## Volume per atom and density of crystals that contain aluminium

The table lists the volume per atom and density of 7 crystals that contain aluminium, calculated with HSE06 in VASP 6.6.1. Mean atomic masses are taken from the formulas, not from the calculations.

| crystal | structure | volume per atom (Å³) | mean atomic mass (u) | density (g/cm³) |
|---|---|---|---|---|
| Al2O3 | R-3c | 8.469 | 20 | 4.0 |
| LiAlS2 | I-42d | 19.729 | 25 | 2.1 |
| Al3GaAg4S8 | C2 | 21.440 | 52 | 4.1 |
| Al2CuAuSe4 | I-4 | 23.013 | 79 | 5.7 |
| AlAgHg2S4 | I-42m | 23.640 | 83 | 5.8 |
| AlCuTe2 | I-42d | 27.700 | 86 | 5.2 |
| AlAuHg2S4 | I-42m | 23.354 | 94 | 6.7 |

The highest density in the table belongs to AlAuHg2S4, 6.7 g/cm³, the lowest to LiAlS2, 2.1 g/cm³. A higher density tends to go with a higher mean atomic mass. One exception is Al2O3. Its density is higher than that of LiAlS2, 4.0 g/cm³ against 2.1 g/cm³, but its mean atomic mass is lower, 20 u against 25 u. The lower density of LiAlS2 compared with Al2O3 comes from its volume per atom, 19.729 Å³ against 8.469 Å³. This more than offsets its heavier atoms.